## Calculated distance to the site's neighbours and change in volume per atom for aluminium-doped crystals

Here are 10 aluminium-doped crystals. The distance to the site's neighbours and change in volume per atom in each row come from GFN1-xTB calculations run in tblite 0.8.0.

```
crystal	crystal structure	defect	mean distance to neighbours (Å)	change in volume (%)
BN	wurtzite	Al-doped, cell of 48 atoms	1.7868	3.5
TiN	rock salt	Al-doped, cell of 32 atoms	2.0380	-3.0
Ga2AsP	Cm	Al-doped, +2% biaxial strain in the (010) plane, cell of 32 atoms	2.3980	-0.3
Si3Sn	P-4m2	Al-doped, cell of 32 atoms	2.4785	-0.3
Si3Ge4Sn	P-43m	Al-doped, cell of 32 atoms	2.4945	-0.4
Si3Ge5	Cm	Al-doped, cell of 32 atoms	2.4947	0.5
SiGe5	P3m1	Al-doped, cell of 24 atoms	2.5086	0.9
SiGe4	R3m	Al-doped, cell of 30 atoms	2.5138	0.4
SiGe4Sn	P3m1	Al-doped, cell of 24 atoms	2.5181	0.5
Nb	bcc	Al-doped, cell of 32 atoms	2.9235	-1.7
```

The distance to the site's neighbours ranges from 1.7868 Å for Al-doped BN up to 2.9235 Å for Al-doped Nb. In this table the change in volume per atom and the distance to the site's neighbours show no clear relation.